Calculated formation energy and net spin moment per atom for crystals of three elements

For 9 crystals of three elements the table gives formation energy and net spin moment per atom. The numbers were calculated with LDA, run in VASP. Mean atomic mass is read off the composition, so it is not a result of the runs.

```
crystal	formation energy (eV/atom)	net moment per atom (μB)	mean atomic mass (u)
Fe5Co3Pt2 (P4/mmm)	-0.009	1.84	85
Mn2CoPd (Pmmm)	0.336	1.29	69
Fe3CoPd8 (P2/m)	-0.011	1.14	90
InCoNi (P3m1)	0.055	0.41	77
VAlO3 (R3c)	-2.946	0.40	25
NbMnGe (P-62m)	-0.388	0.16	73
TiNbFe4 (P6_3mc)	-0.373	0.15	61
TiInNi (Amm2)	-0.157	0.12	74
Ti2MnO4 (F-43m)	-2.777	0.09	31
```

The highest formation energy belongs to Mn2CoPd, at 0.336 eV/atom, and the lowest formation energy to VAlO3, at -2.946 eV/atom. Crystals with a larger net spin moment per atom tend to have a higher formation energy as well, though not in every case. The trend fails for VAlO3 and TiInNi. VAlO3 leads in net spin moment per atom, 0.40 μB to 0.12 μB, and yet its formation energy of -2.946 eV/atom is lower than the -0.157 eV/atom of TiInNi.